Here you will find calculated values of the minimum direct gaps for 8 crystals that contain fluorine. The calculations were done with LDA in FLEUR. The crystal structures had been relaxed with rev-vdW-DF2 before these calculations were made. Please keep in mind that the mean atomic mass follows from the formula alone and did not come out of the calculations.

```json
[
  {"crystal": "LiF", "structure": "I4/mmm", "minimum direct gap (eV)": 6.913, "mean atomic mass (u)": 13.0},
  {"crystal": "Sn4AsClF4", "structure": "Cm", "minimum direct gap (eV)": 0.525, "mean atomic mass (u)": 66.1},
  {"crystal": "GeF2", "structure": "rutile", "minimum direct gap (eV)": 2.948, "mean atomic mass (u)": 36.9},
  {"crystal": "GeF2", "structure": "Pnma", "minimum direct gap (eV)": 4.288, "mean atomic mass (u)": 36.9},
  {"crystal": "PtAsF", "structure": "P3m1", "minimum direct gap (eV)": 1.476, "mean atomic mass (u)": 96.3},
  {"crystal": "Sn2OF2", "structure": "C2/m", "minimum direct gap (eV)": 2.492, "mean atomic mass (u)": 58.3},
  {"crystal": "TlF", "structure": "P4/nmm", "minimum direct gap (eV)": 2.743, "mean atomic mass (u)": 111.7},
  {"crystal": "PbBrF", "structure": "P4/nmm", "minimum direct gap (eV)": 2.372, "mean atomic mass (u)": 102.0}
]
```

Crystals with a higher mean atomic mass mostly have a smaller minimum direct gap, though not in every case. TlF and Sn4AsClF4 go against this tendency. The mean atomic mass of TlF (111.7 u) is higher than that of Sn4AsClF4 (66.1 u), yet its minimum direct gap (2.743 eV) is larger than the minimum direct gap of Sn4AsClF4 (0.525 eV).